## Computed volume per atom, band gap and formation energy for a set of crystals that contain nitrogen

Using VASP 6.6.1 at the PBE+rVV10L level, the volume per atom, band gap and formation energy were computed for 8 crystals that contain nitrogen, and the table below reports them. The mean atomic mass is taken from the chemical formula and does not depend on the calculations.

| crystal | structure | volume per atom (Å³) | band gap (eV) | mean atomic mass (u) | formation energy (eV/atom) |
|---|---|---|---|---|---|
| Si5GeN8 | I-4 | 10.00 | 3.6 | 23.2 | -0.92 |
| ScAlGa2N4 | P-42m | 12.09 | 2.4 | 33.4 | -0.99 |
| Sc4AlInN6 | Cmmm | 11.29 | 0.4 | 33.8 | -1.43 |
| Ti3InN4 | Pm-3m | 10.46 | 0.0 | 39.3 | -1.07 |
| YScInN3 | P3m1 | 12.96 | 1.2 | 48.5 | -1.17 |
| YGaInN3 | P3m1 | 12.40 | 1.0 | 52.6 | -0.50 |
| MoN | I4/mmm | 11.71 | 0.0 | 55.0 | -0.24 |
| TaMoN2 | Pmm2 | 10.50 | 0.0 | 76.2 | -0.85 |

A similar mean atomic mass, 33.4 u for ScAlGa2N4 and 33.8 u for Sc4AlInN6, does not lead to a similar band gap here: the values are 2.4 eV and 0.4 eV. Comparing the columns shows that a smaller band gap mostly accompanies a higher mean atomic mass, even if the pattern has exceptions. A counterexample appears with YScInN3 and Sc4AlInN6: with 48.5 u against 33.8 u, YScInN3 has the higher mean atomic mass, and still its band gap is larger, at 1.2 eV compared with 0.4 eV.